The table below summarises the defect formation energy, outward shift of the neighbours and gap between filled and empty levels of 8 tellurium vacancies. All values were obtained from PBE+D3(BJ) calculations performed in VASP 6.6.1.

| crystal | crystal structure | defect | defect formation energy (eV) | mean outward shift of neighbours (Å) | gap between filled and empty levels (eV) |
|---|---|---|---|---|---|
| WTeS | P-6m2 | Te vacancy, cell of 23 atoms | 1.8 | -0.1 | 0.00 |
| ScSb3Te6 | R3m | Te vacancy (site 3 of 6), cell of 29 atoms | 3.4 | 0.3 | 0.00 |
| Bi2Sb2Te5S | C2/m | Te vacancy (next to 4 Bi and 2 Sb), cell of 29 atoms | 1.6 | -0.2 | 0.00 |
| Te | P3_121 | Te vacancy, cell of 26 atoms | 1.1 | -0.2 | 0.00 |
| InTe | P6_3/mmc | Te vacancy, cell of 31 atoms | 2.1 | -0.3 | 0.03 |
| Mo2TeSe3 | P-3m1 | Te vacancy, cell of 35 atoms | 2.3 | -0.1 | 0.12 |
| BiSb3Te3Se3 | R3m | Te vacancy (site 3 of 3), cell of 29 atoms | 1.7 | -0.2 | 0.24 |
| W2TeSe3 | P3m1 | Te vacancy, cell of 23 atoms | 2.2 | -0.1 | 0.49 |

The highest defect formation energy in the table belongs to the Te vacancy in ScSb3Te6 (3.4 eV), and the lowest to the Te vacancy in Te (1.1 eV). A larger outward shift of the neighbours is, for the most part, accompanied by a higher defect formation energy. Comparing the Te vacancy in Bi2Sb2Te5S with the Te vacancy in InTe illustrates a departure from the trend. With an outward shift of the neighbours of -0.2 Å against -0.3 Å, the Te vacancy in Bi2Sb2Te5S might be expected to follow the pattern, yet its defect formation energy of 1.6 eV is lower than the 2.1 eV found for the Te vacancy in InTe.